### Results for crystals that contain titanium: formation energy, bulk modulus and Young's modulus

This table contains formation energy, bulk modulus and Young's modulus of 16 crystals that contain titanium. The values come from SevenNet-0 calculations run in SevenNet. Mean atomic masses are derived from the formulas, not from the calculations.

| crystal | structure | formation energy (eV/atom) | mean atomic mass (u) | bulk modulus (GPa) | Young's modulus (GPa) |
|---|---|---|---|---|---|
| TiAlO3 | R3c | -2.87 | 25 | 194.5 | 201.2 |
| Ti2Pd2SiGe | Pmn2_1 | -0.81 | 68 | 148.7 | 90.5 |
| TiIn3O6 | R3 | -1.92 | 49 | 130.8 | 119.0 |
| HfTiNbN3 | P3m1 | -1.52 | 60 | 281.0 | 236.7 |
| Mg2TiSiO6 | R-3 | -2.82 | 22 | 169.1 | 197.0 |
| Hf2TiNbSi4 | Pm | -0.78 | 76 | 155.7 | 164.0 |
| LaTiFe4Si4 | C2/m | -0.58 | 52 | 161.8 | 128.9 |
| LaTiSO2 | P4/mmm | -2.59 | 50 | 143.1 | 143.8 |
| HfTiTaNbB8 | Pmmm | -0.92 | 49 | 272.2 | 268.7 |
| TiTaPb2O6 | Fm-3m | -2.24 | 74 | 175.3 | 191.8 |
| Ti2FeCoSb2 | R3m | -0.59 | 76 | 117.8 | 108.4 |
| Ti2V2WMo | C2/m | -0.11 | 80 | 166.8 | 85.0 |
| GdY3Ti4O12 | Pm | -3.25 | 40 | 165.6 | 154.9 |
| ZrHf2Ti3Al2Ni | Pm | -0.31 | 78 | 101.9 | 50.8 |
| Ti4CrFe2Pt | R3m | -0.52 | 69 | 193.9 | 81.7 |
| TiReGe | P-62m | -0.47 | 102 | 196.4 | 103.9 |

A higher Young's modulus mostly goes with a lower formation energy in this table. Compared with GdY3Ti4O12, HfTiTaNbB8 has a higher Young's modulus (268.7 GPa against 154.9 GPa) but a higher formation energy (-0.92 eV/atom against -3.25 eV/atom), contrary to the tendency. HfTiTaNbB8 has the highest Young's modulus, at 268.7 GPa. ZrHf2Ti3Al2Ni has the lowest, at 50.8 GPa. Separating the 3 crystals that contain niobium from the others gives mean Young's moduli of 223.1 GPa and 127.5 GPa, respectively.